## Defect formation energy and outward shift of the neighbours of point defects in crystals that contain sulfur

This table lists 13 point defects in crystals that contain sulfur. For each one it gives the defect formation energy and outward shift of the neighbours. All values were calculated with PET-OMAD-S+D3(BJ) in UPET 0.3.1.

| crystal | crystal structure | defect | defect formation energy (eV) | mean outward shift of neighbours (Å) |
|---|---|---|---|---|
| Ga4Te3S | P3m1 | S-on-Te antisite (site 3 of 3), −2% biaxial strain in the (0001) plane, cell of 32 atoms | -0.8 | -0.108 |
| Zn3SeS2 | Cm | S-on-Se antisite, +1.2% biaxial strain in the (11-20) plane, cell of 24 atoms | -0.4 | -0.079 |
| ZnCdSeS | P3m1 | S-on-Se antisite, +1% biaxial strain in the (0001) plane, cell of 36 atoms | -0.3 | -0.089 |
| Zn4TeSe2S | Pm | Te-on-Se antisite (site 1 of 2), cell of 32 atoms | 0.6 | 0.131 |
| GeSnSeS3 | C2/m | S-on-Ge antisite, cell of 24 atoms | 1.5 | 0.003 |
| Sb4Te3S3 | R3m | S vacancy (site 2 of 3), cell of 29 atoms | 1.7 | -0.138 |
| GaInS2 | P-3m1 | S-on-Ga antisite, +0.75% biaxial strain in the (0001) plane, cell of 32 atoms | 1.8 | 0.135 |
| In4Se3S | P3m1 | Se vacancy (site 2 of 3), cell of 31 atoms | 2.3 | -0.335 |
| Zn5Te2S3 | C2 | Zn vacancy (site 3 of 3), cell of 39 atoms | 2.3 | -0.243 |
| W4Se7S | P3m1 | Se vacancy (site 2 of 7), cell of 35 atoms | 3.3 | -0.013 |
| ZrPtSn2Se4S4 | – | Sn vacancy, sheet, cell of 35 atoms | 3.4 | -0.210 |
| W2Se3S | P3m1 | S vacancy, cell of 23 atoms | 4.0 | -0.035 |
| AlInS3 | R3c | Al vacancy, cell of 29 atoms | 5.7 | 0.003 |

For the defect formation energy, the two ends are the Al vacancy in AlInS3 at 5.7 eV and the S-on-Te antisite in Ga4Te3S at -0.8 eV. What about the defect formation energy and the outward shift of the neighbours? In this table I don't see a clear link between them. Mean defect formation energy: 0.5 eV for the 4 crystals that contain zinc, 2.5 eV for the others. All defects here carry no charge. The energies assume atoms are exchanged with the pure elements.